## Volume per atom and density of states near the Fermi level computed for crystals that contain tungsten

Calculations with r2SCAN in the unnamed code give the volume per atom and density of states near the Fermi level of the 9 crystals that contain tungsten shown in the table. The mean atomic mass column is derived from the formula of each crystal, not calculated.

```
crystal    structure  mean atomic mass (u)  volume per atom (Å³)  DOS within 0.2 eV of the Fermi level (states/eV per atom)
VW3CN3          P3m1                    82                  9.89                                                       0.42
TiWSi           P3m1                    87                 15.97                                                       0.47
Zr3WN4         Pm-3m                    64                 11.52                                                       0.47
Zr2Cr2ReW       C2/m                   109                 16.48                                                       0.51
Al2W            Cmmm                    79                 15.01                                                       0.55
TiW7           P-4m2                   167                 16.10                                                       0.64
Nb5WSi4       P4/mmm                    76                 15.82                                                       0.64
Ta4W            I4/m                   182                 17.59                                                       1.00
Zr2V2WMo        C2/m                    94                 17.39                                                       1.09
```

- The largest volume per atom in the table belongs to Ta4W, with 17.59 Å³. The smallest belongs to VW3CN3, with 9.89 Å³.
- In general, the higher the mean atomic mass, the larger the volume per atom, although the trend is not strict.
- The trend does not hold for every pair. VW3CN3 has the higher mean atomic mass (82 u against 76 u), yet its volume per atom is smaller than that of Nb5WSi4 (9.89 Å³ against 15.82 Å³).